## Table of shortest interatomic distances for crystals of two elements

For 9 crystals of two elements, the shortest interatomic distances given here come from PBE+D3(BJ) calculations run in the unnamed plane-wave code. Values of mean atomic mass come from the chemical formula rather than from the calculations.

\begin{tabular}{lrr}
\hline
crystal & mean atomic mass (u) & shortest distance (Å) \\
\hline
MoS2 (2H-MoS2 type) & 53 & 2.40 \\
V2Se3 (tetradymite) & 68 & 2.46 \\
Ta2N (P-3m1) & 125 & 2.17 \\
Re2B (P4/nmm) & 128 & 2.15 \\
InBi (P4/nmm) & 162 & 3.15 \\
CrCl2 (CdCl2 type) & 41 & 2.49 \\
InSe (P-6m2) & 97 & 2.66 \\
PbO (P4/nmm) & 112 & 2.34 \\
TiSe2 (CdI2 type) & 69 & 2.54 \\
\hline
\end{tabular}

The shortest interatomic distances span 2.15 Å (Re2B) to 3.15 Å (InBi). The table gives no sign of a systematic relation between shortest interatomic distance and mean atomic mass.